## Crystals that contain rhodium: Grüneisen parameter, Debye temperature and entropy at 298 K

The table below lists the Grüneisen parameter, Debye temperature and entropy at 298 K of 15 crystals that contain rhodium. All values were calculated with PET-OMAD-S in UPET 0.3.1.

```
crystal	structure	Grüneisen parameter at 300 K	elastic Debye temperature (K)	entropy at 298 K (J/(K·mol of atoms))
Mg4AuRh3	Im-3m	1.88	340	30.4
ScAlRh2	P4/mmm	1.74	426	27.7
LiIn2Rh	Heusler	1.90	276	35.0
Al3PtRhIr	P4mm	2.23	355	30.0
MgRh	CsCl type	1.78	400	29.3
PtRh3	Cu3Au type	2.46	449	31.9
Al3RhRu2	P-3m1	1.82	514	24.9
Al3Rh2Ru	P-3m1	1.81	518	24.8
TaRh	P4/mmm	2.59	309	37.0
NbRh	P4/mmm	2.85	359	34.8
Au3Rh	Cu3Au type	2.92	175	42.5
Sc4Ag3Rh	Im-3m	2.14	297	39.1
TaRh3	Cu3Au type	2.11	444	31.8
RhBi	NiAs type	2.27	226	42.6
TiTaRh6	Fm-3m	2.29	462	31.1
```

Of all crystals in the table, Au3Rh has the largest Grüneisen parameter, at 2.92, and ScAlRh2 the smallest, at 1.74. In most pairs of crystals, the one with the higher entropy at 298 K also has the larger Grüneisen parameter. LiIn2Rh and TiTaRh6 go against this tendency: LiIn2Rh has the higher entropy at 298 K (35.0 J/(K·mol of atoms) against 31.1 J/(K·mol of atoms)), yet its Grüneisen parameter is smaller, 1.90 against 2.29. Likewise, the entropy at 298 K of Sc4Ag3Rh is higher than that of PtRh3, with 39.1 J/(K·mol of atoms) against 31.9 J/(K·mol of atoms), while the Grüneisen parameter of Sc4Ag3Rh is smaller, at 2.14 against 2.46. If only the 4 crystals that contain aluminium are taken, the mean Grüneisen parameter is 1.90. For the crystals that remain it is 2.29. Although LiIn2Rh (35.0 J/(K·mol of atoms)) and NbRh (34.8 J/(K·mol of atoms)) hardly differ in entropy at 298 K, the Grüneisen parameter is 1.90 for the first and 2.85 for the second.